# Computed density and formation energy for crystals that contain mercury

For 14 crystals that contain mercury, the density and formation energy given here were obtained from r2SCAN calculations carried out with VASP 6.6.1.

| crystal | density (g/cm³) | formation energy (eV/atom) |
|---|---|---|
| Li4NiHg2Sn (R3m) | 7.7 | -0.335 |
| NaHgSb (P4/nmm) | 6.9 | -0.268 |
| Zn2Cd3HgTe6 (Cm) | 6.0 | -0.483 |
| Cd3HgPb2Te4Se2 (Cm) | 6.7 | -0.478 |
| Zn2CdHg3Se6 (P3m1) | 6.7 | -0.492 |
| HgSiSnO (R3m) | 6.5 | -0.174 |
| MgHg3Te2S2 (P3m1) | 6.6 | -0.489 |
| Rb4HgP2 (R-3m) | 3.6 | -0.463 |
| Zn3Hg3Te5Se (P3m1) | 6.8 | -0.357 |
| Mg2HgPbSe4 (P3m1) | 5.3 | -0.878 |
| Cs2Y2Hg2Se3S3 (Cm) | 5.3 | -1.483 |
| Hg5Te4Se (R3m) | 7.7 | -0.193 |
| CsHgSe (Cmcm) | 6.0 | -0.542 |
| Mg5Hg3SeS7 (P3m1) | 4.4 | -1.081 |

There is a general tendency for the formation energy to be higher in crystals whose density is higher. The tendency does not hold for every pair. CsHgSe has the higher density (6.0 g/cm³ against 3.6 g/cm³ for Rb4HgP2), yet its formation energy of -0.542 eV/atom is lower than that of Rb4HgP2, at -0.463 eV/atom. Another case of this kind is found in Zn3Hg3Te5Se and HgSiSnO. At 6.8 g/cm³, the density of Zn3Hg3Te5Se is higher than the 6.5 g/cm³ of HgSiSnO, but the formation energy of Zn3Hg3Te5Se, -0.357 eV/atom, is lower than the -0.174 eV/atom of HgSiSnO.